### Band gap and effective hole mass of crystals that contain lead

The table lists the band gap and effective hole mass of 9 crystals that contain lead, calculated with r2SCAN in VASP. The structures are relaxed with PBE first and then used as they are. The mean atomic mass does not come from the calculations. It follows directly from the formula.

```
crystal               band gap (eV)  hole mass (mₑ)  mean atomic mass (u)
Hg3WPb3Sb2O14 (P321)            2.1             1.6                    82
ScNbPb2O6 (Amm2)                3.2             0.6                    65
ZrHfTi2Pb4O12 (Imm2)            2.7             0.6                    69
Mg3SnPb2Se3S3 (Cm)              1.0             0.3                    78
ZrPbSeO2 (P4/mmm)               1.4             0.2                    82
CaPbO2 (Pmma)                   1.9             0.4                    70
NbPb2SbO6 (Amm2)                1.7             0.4                    73
TiSnPb2O6 (Fm-3m)               3.0             0.8                    68
HfAl2PbO6 (R32)                 2.7             1.4                    54
```

The band gap and the effective hole mass mostly increase together across the table. ScNbPb2O6 and Hg3WPb3Sb2O14 go the other way. ScNbPb2O6 has the larger band gap, 3.2 eV against 2.1 eV, and still its effective hole mass is smaller, 0.6 mₑ against 1.6 mₑ.